### Crystals that contain barium: maximum zone-centre phonon frequency without LO shift, formation energy and Debye temperature

We run MACE with MACE-MPA-0 on 9 crystals that contain barium and report their calculated maximum zone-centre phonon frequency without LO shift, formation energy and Debye temperature in the table.

<table>
<tr><th>crystal</th><th>max. phonon at Γ, no LO shift (cm⁻¹)</th><th>formation energy (eV/atom)</th><th>elastic Debye temperature (K)</th></tr>
<tr><td>BaPt4Si4 (I4/m)</td><td>370.39</td><td>-0.853</td><td>301</td></tr>
<tr><td>BaTiNi2Sb2 (R3m)</td><td>236.60</td><td>-0.606</td><td>273</td></tr>
<tr><td>BaTi2SnO6 (Pmm2)</td><td>809.28</td><td>-2.859</td><td>375</td></tr>
<tr><td>BaGeO3 (R-3m)</td><td>637.64</td><td>-2.313</td><td>432</td></tr>
<tr><td>BaAu2SnO4 (P-3m1)</td><td>599.18</td><td>-1.115</td><td>185</td></tr>
<tr><td>BaSr2Nb3O9 (P4/mmm)</td><td>560.32</td><td>-2.914</td><td>490</td></tr>
<tr><td>Ba2ZnHgO4 (P4/mmm)</td><td>596.18</td><td>-1.868</td><td>238</td></tr>
<tr><td>BaHf2PbO6 (Pmm2)</td><td>709.69</td><td>-3.128</td><td>401</td></tr>
<tr><td>BaHfGa2O6 (P4/mmm)</td><td>773.50</td><td>-2.317</td><td>453</td></tr>
</table>

The table places BaSr2Nb3O9 at the top in Debye temperature, with 490 K, and BaAu2SnO4 at the bottom, with 185 K. Crystals with a higher formation energy mostly have a lower Debye temperature. An exception is BaPt4Si4, whose formation energy of -0.853 eV/atom is higher than that of Ba2ZnHgO4 (-1.868 eV/atom), while its Debye temperature, 301 K, is higher than that of Ba2ZnHgO4, 238 K.